For 9 crystals that contain lead, the mean nearest-neighbour distance, density and formation energy were calculated with rVV10 using the unnamed code, and the values are given below. The mean atomic mass in the table is not a result of the calculations but follows from the formula.

```
crystal    structure  mean atomic mass (u)  mean nearest-neighbour distance (Å)  density (g/cm³)  formation energy (eV/atom)
SrPbPI          Pmm2                113.17                                2.909              4.3                     -0.7334
BaPbAsCl        Pmm2                113.73                                3.034              5.7                     -1.1452
ZnGe4PbN2      P-6m2                 73.89                                2.434              6.7                      0.3395
ZnSi4PbN2      P-6m2                 51.62                                2.288              5.0                      0.2229
SrPbPCl         Pmm2                 90.31                                2.776              3.9                     -0.9647
Ti4ZnPbN2      P-6m2                 61.51                                2.319              7.0                     -0.9440
BaPbNCl         Pmm2                 98.50                                2.652              5.9                     -0.7112
SrPbPBr         Pmm2                101.42                                2.848              4.1                     -0.8632
BaPbPCl         Pmm2                102.74                                2.977              5.3                     -1.1075
```

The formation energy ranges from -1.1452 eV/atom for BaPbAsCl to 0.3395 eV/atom for ZnGe4PbN2. A tendency is seen for the formation energy to fall as the mean nearest-neighbour distance rises: a larger mean nearest-neighbour distance mostly goes with a lower formation energy. This tendency is not followed by SrPbPI and SrPbPCl. Although SrPbPI has the larger mean nearest-neighbour distance (2.909 Å, compared with 2.776 Å for SrPbPCl), its formation energy of -0.7334 eV/atom is higher than the -0.9647 eV/atom of SrPbPCl. A steady fall of the formation energy is found down the group in the series BaPbNCl -0.7112 eV/atom, BaPbPCl -1.1075 eV/atom, BaPbAsCl -1.1452 eV/atom. Averaged over the 3 crystals that contain zinc, the formation energy is -0.1272 eV/atom, while the remaining crystals average -0.9209 eV/atom.

Some of these crystals exist only on paper, and calculations of this kind do not show whether all of them can be made.